**Change in volume per atom and distance to the site's neighbours of point defects in crystals that contain hafnium**

The table below lists the change in volume per atom and distance to the site's neighbours of 11 point defects in crystals that contain hafnium. I calculate all values with r2SCAN+D3(BJ)-ATM in the unnamed code.

```
crystal      crystal structure                                         defect  change in volume (%)  mean distance to neighbours (Å)
HfTa3C4                  Pm-3m                      P-doped, cell of 32 atoms                 2.831                           2.4162
HfWO4                     Cmmm  25% Sb, −1% biaxial strain in the (001) plane                 2.554                           2.2331
Hf5TaCN5                  P3m1                      P-doped, cell of 48 atoms                 1.837                           2.4038
HfPtSi                    Pnma                                         25% Au                 1.454                           2.5442
Zr4Hf                    P-6m2                                        16.7% Y                 1.093                           3.2532
Hf3TiO8                  P-43m                     Nb-doped, cell of 48 atoms                 0.518                           1.9675
HfTi2Pt4Sb4              I-42m                     Ta-doped, cell of 44 atoms                 0.349                           2.6233
ZrHf2S6                  P-3m1                     As-doped, cell of 36 atoms                −0.308                           2.6980
HfTi3O8                   Immm                      V-doped, cell of 36 atoms                −0.471                           1.9472
Hf3Te2S4                  P3m1                     Ta-doped, cell of 36 atoms                −1.241                           2.5116
HfSiO4                I4_1/amd                                          25% V                −2.582                           2.1198
```

The distance to the site's neighbours ranges from 1.9472 Å for V-doped HfTi3O8 up to 3.2532 Å for Zr4Hf with 16.7% Y. Here the change in volume per atom and the distance to the site's neighbours seem unrelated, at least in any way the table makes clear. Compare HfPtSi with 25% Au and Ta-doped Hf3Te2S4. Their distance to the site's neighbours is nearly equal, 2.5442 Å against 2.5116 Å, yet the change in volume per atom is 1.454 % for the one and −1.241 % for the other.